### Crystals that contain selenium: densities of states near the Fermi level

Calculations with PBE in CP2K 2026.2 gave densities of states near the Fermi level for 13 crystals that contain selenium. The results are listed below. These calculations start from structures relaxed with another method, rev-vdW-DF2. The mean atomic mass follows directly from the formula. It was not calculated.

```
crystal      structure  mean atomic mass (u)  DOS within 0.2 eV of the Fermi level (states/eV per atom)
Ti2TeSeS2         P3m1                  61.1                                                      0.474
Ti2NbSe4S2        P3m1                  63.2                                                      0.410
Ni2AsPSe6           Cm                  69.7                                                      0.715
ZrWSeS3           P3m1                  75.0                                                      0.283
GeSe         NiAs type                  75.8                                                      0.146
GeSe2        CdI2 type                  76.9                                                      0.294
NbCoSe4          P-6m2                  78.0                                                      0.801
PdReSe2S2         P3m1                  85.8                                                      0.955
SiPbSe3            R3m                  94.4                                                      0.230
ZrPtMoSe6           R3                  95.1                                                      0.861
CdSnSe2           P4mm                  97.3                                                      0.208
TiTaTe2Se2       P-6m2                 107.0                                                      0.748
Cr2PtTe4Se2       P3m1                 107.5                                                      0.408
```

In this table, the mean atomic mass does not follow the density of states near the Fermi level in any clear way.